**Calculated change in volume per atom and distance to the site's neighbours of point defects in crystals that contain zirconium**

I calculated the change in volume per atom and distance to the site's neighbours for 9 point defects in crystals that contain zirconium with r2SCAN+D3(BJ), using the unnamed code, and list the results below.

| crystal | crystal structure | defect | change in volume (%) | mean distance to neighbours (Å) |
|---|---|---|---|---|
| Zr3TiO8 | P-43m | Bi-doped, cell of 48 atoms | 1.95 | 2.093 |
| SrZrO3 | Pnma | Bi-doped, cell of 40 atoms | 1.40 | 2.199 |
| ZrO2 | rutile | F-doped, cell of 24 atoms | 1.14 | 2.279 |
| ZrSiS | P4/nmm | 12.5% Ga | 0.48 | 2.674 |
| Zr2TeSe2S | P3m1 | As-doped, cell of 36 atoms | 0.31 | 2.617 |
| ZrHf2S6 | P-3m1 | As-doped, cell of 36 atoms | −0.30 | 2.695 |
| ZrHf3S8 | C2/m | 6.25% As | −0.41 | 2.672 |
| ZrSe3 | P2_1/m | 4.17% Bi | −0.68 | 3.074 |
| ZrSnS4 | P-3m1 | V-doped, cell of 24 atoms | −2.65 | 2.432 |

The change in volume per atom is largest for Bi-doped Zr3TiO8 and smallest for V-doped ZrSnS4. On the whole, the change in volume per atom falls as the distance to the site's neighbours rises, though not for every pair.

ZrSiS with 12.5% Ga and V-doped ZrSnS4 go against this: ZrSiS with 12.5% Ga has the larger distance to the site's neighbours of the two (2.674 Å against 2.432 Å), yet its change in volume per atom is larger (0.48 % against −2.65 %). Taking only the 3 crystals that contain oxygen, the mean change in volume per atom is 1.50 %, compared with −0.54 % for all other entries.